## Calculated Poisson's ratio and formation energy for crystals that contain cobalt

Below you'll find 13 crystals that contain cobalt with their Poisson's ratio and formation energy. These are calculated values. The method was MACE-MPA-0, run in MACE.

```
crystal	Poisson's ratio	formation energy (eV/atom)
VCoN2 (R-3m)	0.404	-0.299
Co3Tc (Imm2)	0.303	0.095
NbCo4Mo (C2/m)	0.349	0.048
InCoAgSe3 (Cm)	0.367	-0.257
Co2PdRuSi8 (P4/mmm)	0.387	-0.372
Co3Ni4Si4 (P3m1)	0.358	-0.437
ZrCoP (half-Heusler)	0.356	-0.849
YCo3Ni2 (Cmmm)	0.314	-0.154
Fe3Co5 (Pmm2)	0.326	-0.002
LaCo4Ni (Cmmm)	0.340	-0.061
Fe9CoPd2 (P4/mmm)	0.329	0.041
MnCoTeSe (P3m1)	0.309	-0.165
Mn2Fe2CoNiPt2 (Pm)	0.291	0.012
```

For formation energy, Co3Tc is at the top with 0.095 eV/atom. ZrCoP is at the bottom with -0.849 eV/atom. Crystals with a higher formation energy mostly have a lower Poisson's ratio. It is a tendency, not a strict rule.

Compare NbCo4Mo with MnCoTeSe. NbCo4Mo has the higher formation energy of the two, 0.048 eV/atom against -0.165 eV/atom. Its Poisson's ratio is still higher, 0.349 against 0.309. 3 crystals in the table contain iron. Their mean formation energy is 0.017 eV/atom, against -0.245 eV/atom for the others.